Computed band gaps for a set of crystals of space group Pmm2 that contain oxygen

We calculated the band gaps of 10 crystals of space group Pmm2 that contain oxygen with r2SCAN, using the unnamed code, and collect the results in the table below. The geometries underlying these results were relaxed with PBE in a preceding step. The mean atomic mass listed in the table is not a calculated quantity but follows directly from the chemical formula.

| crystal | mean atomic mass (u) | band gap (eV) |
|---|---|---|
| Si3GeO8 | 23.74 | 4.4 |
| SrCaNb2O6 | 40.95 | 0.0 |
| Ba2SrTi3O9 | 43.32 | 2.2 |
| Zr2HfTiO8 | 44.73 | 2.7 |
| Ba2GaPO6 | 47.14 | 0.9 |
| VSn11O24 | 48.35 | 0.0 |
| Ba2VGaO6 | 49.13 | 1.2 |
| Ba2NbGaO6 | 53.33 | 1.4 |
| SrCaHf2O6 | 58.07 | 4.3 |
| TiRuPb2O6 | 65.93 | 0.0 |

We find no evident connection between the band gap and the mean atomic mass for this set of crystals. Calculations of this kind do not show whether all of these crystals can be made, and some of them exist only on paper.